## Point defects in crystals that contain rubidium: defect formation energy, maximum gap near the Fermi level, maximum shift of a host atom and outward shift of the neighbours

The following table gives the defect formation energy, maximum gap near the Fermi level, maximum shift of a host atom and outward shift of the neighbours of 6 point defects in crystals that contain rubidium, as calculated with PBEsol in GPAW 26.7.0.

```
crystal,crystal structure,defect,defect formation energy (eV),max. gap near the Fermi level (eV),max. shift of a host atom (Å),mean outward shift of neighbours (Å)
RbH,rock salt,"Rb vacancy, cell of 31 atoms",2.463,2.755,0.206,0.206
RbF,rock salt,"Rb vacancy, cell of 31 atoms",5.675,5.789,0.203,0.181
RbBr,rock salt,"Rb vacancy, cell of 31 atoms",1.130,4.311,0.122,0.122
CsRbTeSe4,Cm,"Te-on-Se antisite (site 2 of 2), cell of 28 atoms",0.217,0.728,0.134,0.082
CsRb3H4,Pm-3m,"Cs-on-Rb antisite, cell of 32 atoms",-0.022,2.117,0.082,0.080
CsRbSnI6,F-43m,"Rb-on-Cs antisite, cell of 36 atoms",0.281,1.881,0.020,-0.020
```

Among these crystals, the Te-on-Se antisite in CsRbTeSe4 had the smallest maximum gap near the Fermi level (0.728 eV) and the Rb vacancy in RbF the largest (5.789 eV). A tendency was apparent for the defect formation energy to be higher in crystals whose maximum gap near the Fermi level was larger. This did not hold for the Rb vacancy in RbBr and the Rb vacancy in RbH. The maximum gap near the Fermi level of the Rb vacancy in RbBr, 4.311 eV, exceeded that of the Rb vacancy in RbH, 2.755 eV, but the defect formation energy of the Rb vacancy in RbBr was lower, at 1.130 eV against 2.463 eV. Only neutral defects were considered, and the pure elements served as the reservoir for exchanged atoms.